### Worked example: maximum zone-centre phonon frequency without LO shift, minimum optical phonon frequency and formation energy of crystals of three elements

Here are 10 crystals of three elements together with their maximum zone-centre phonon frequency without LO shift, minimum optical phonon frequency and formation energy. These values are calculated, not measured: the method is LDA, and the program is ABINIT.

| crystal | structure | max. phonon at Γ, no LO shift (cm⁻¹) | min. optical phonon at Γ (cm⁻¹) | formation energy (eV/atom) |
|---|---|---|---|---|
| NaBr2F | P4/mmm | 292 | 49.7 | -1.48 |
| ZrHfN2 | P-6m2 | 676 | 163.4 | -2.19 |
| Ta2PbO6 | P-31m | 767 | 21.1 | -2.86 |
| YCu2Pb | Heusler | 173 | 110.7 | -0.22 |
| MgPdBi | half-Heusler | 206 | 138.9 | -0.50 |
| CaAuP | half-Heusler | 241 | 126.0 | -0.69 |
| PbSb2O6 | P-31m | 642 | 83.7 | -1.65 |
| NaLi2Bi | Heusler | 292 | 132.2 | -0.57 |
| Li2AgGe | F-43m | 386 | 149.5 | -0.38 |
| MgAgP | half-Heusler | 233 | 187.0 | -0.21 |

The highest maximum zone-centre phonon frequency without LO shift in the table belongs to Ta2PbO6 (767 cm⁻¹). The lowest belongs to YCu2Pb (173 cm⁻¹). Now compare maximum zone-centre phonon frequency without LO shift with formation energy. On the whole, the crystals with a higher maximum zone-centre phonon frequency without LO shift are the ones whose formation energy is lower. Compare Li2AgGe and CaAuP. Li2AgGe has the higher maximum zone-centre phonon frequency without LO shift, 386 cm⁻¹ against 241 cm⁻¹. But its formation energy, -0.38 eV/atom, is higher than the -0.69 eV/atom of CaAuP. The mean maximum zone-centre phonon frequency without LO shift is 527 cm⁻¹ for the 3 crystals that contain lead and 332 cm⁻¹ for those that do not.